# Exercise: comparing band gap, lattice parameter a and density across crystals of space group R-3 that contain oxygen

We start from a table of 10 crystals of space group R-3 that contain oxygen. For each one it gives the band gap, lattice parameter a and density, as calculated with revPBE in SIESTA 5.4.2.

\begin{tabular}{lrrr}
\hline
crystal & band gap (eV) & a (Å) & density (g/cm³) \\
\hline
LiTaO3 & 4.5 & 5.289 & 6.57 \\
LiNbO3 & 3.9 & 5.288 & 4.14 \\
CaLa2SnO6 & 3.6 & 6.070 & 5.71 \\
MgTiO3 & 3.6 & 5.146 & 3.68 \\
La2BeSnO6 & 3.4 & 5.629 & 6.75 \\
MgTiAl2O6 & 3.1 & 5.047 & 3.55 \\
La2HgSnO6 & 1.6 & 6.133 & 7.23 \\
LiBiO3 & 0.8 & 5.650 & 6.33 \\
CaLa2CrO6 & 0.0 & 5.885 & 5.64 \\
CaLu2CrO6 & 0.0 & 5.737 & 6.80 \\
\hline
\end{tabular}

The largest lattice parameter a in the table is that of La2HgSnO6, at 6.133 Å. At the other end stands MgTiAl2O6, with 5.047 Å. Crystals with a higher density mostly have a larger lattice parameter a as well.

Not every pair follows this. Although LiTaO3 has a higher density than CaLa2CrO6 (6.57 g/cm³ against 5.64 g/cm³), its lattice parameter a is smaller (5.289 Å against 5.885 Å). Comparing La2BeSnO6 with CaLa2SnO6 gives a further exception. With a density of 6.75 g/cm³, La2BeSnO6 lies above CaLa2SnO6 at 5.71 g/cm³, so La2BeSnO6 has the higher density. Even so, its lattice parameter a of 5.629 Å is smaller than the 6.070 Å found for CaLa2SnO6. The 4 crystals that contain lanthanum have a mean lattice parameter a of 5.929 Å. The others have a mean of 5.359 Å.